All values in the table below are results of calculations with vdW-DF-cx in SIESTA 5.4.2. They give the minimum direct gap, ionisation energy and electron affinity of 10 films with (010) faces. The crystal structures had previously been relaxed with PBEsol.

| crystal | crystal structure | film | minimum direct gap (eV) | ionisation energy (eV) | electron affinity (eV) |
|---|---|---|---|---|---|
| LiLa2TaO6(010) | P2_1/c | 8.6 Å | 3.62 | 5.398 | 1.88 |
| MgZn3O4(010) | Cm | 8.1 Å | 1.88 | 5.889 | 4.01 |
| In2Ag3BiO6(010) | C2/m | 15.3 Å | 1.65 | 5.035 | 3.48 |
| Sc2S3(010) | C2/m | 5.5 Å | 1.47 | 5.104 | 3.66 |
| Cs2RbKS6(010) | Cm | 15.3 Å | 1.46 | 4.129 | 2.67 |
| Al2GaInP4(010) | Cm | 9.8 Å | 1.27 | 5.361 | 4.38 |
| GaAgTeSe(010) | Cc | 12.9 Å | 1.22 | 5.254 | 4.04 |
| Ga4SbAs3(010) | Cm | 10.2 Å | 1.13 | 4.882 | 3.77 |
| NbNO(010) | P2_1/c | 5.0 Å | 1.03 | 3.166 | 2.15 |
| ZrS2(010) | P2_1/c | 12.7 Å | 1.00 | 3.925 | 3.22 |

Crystals with a higher ionisation energy tend to have a larger minimum direct gap as well. Of Al2GaInP4(010) and In2Ag3BiO6(010), it is Al2GaInP4(010) that has the higher ionisation energy (5.361 eV, against 5.035 eV for In2Ag3BiO6(010)). Its minimum direct gap, however, is smaller: 1.27 eV against 1.65 eV. Although the ionisation energy of LiLa2TaO6(010) (5.398 eV) is close to that of Al2GaInP4(010) (5.361 eV), their minimum direct gap differs markedly: 3.62 eV against 1.27 eV. A mean minimum direct gap of 2.04 eV is found for the 4 crystals that contain oxygen, and one of 1.26 eV for the rest.